The density and formation energy of 13 crystals of space group R-3m are listed in the table below. All values were calculated with rev-vdW-DF2 in VASP.

```
crystal      density (g/cm³)  formation energy (eV/atom)
As4Te3                 6.238                      0.0153
Sc2Te2S                4.962                     -1.4598
ZnBi2Te4               7.491                     -0.2091
GeBi2P2I2              6.688                     -0.2249
Bi4Te5Se               7.640                     -0.2615
Bi2Sb2O3               8.143                     -0.7523
Bi2Te2S                7.400                     -0.3282
Ga4Te5Se               6.392                     -0.1964
MnBi2S4                6.097                     -0.4768
Co3Ag2F8               4.914                     -1.4968
ZrHf3S8                5.394                     -1.7158
N2ClO                  2.504                      1.6319
Pb4As2Te2S5            6.822                     -0.4295
```

- For the crystals considered here, density and formation energy vary largely independently of each other.
- The density is highest for Bi2Sb2O3 (8.143 g/cm³) and lowest for N2ClO (2.504 g/cm³).
- A mean density of 7.243 g/cm³ is obtained for the 6 crystals that contain bismuth, and one of 5.318 g/cm³ for the rest.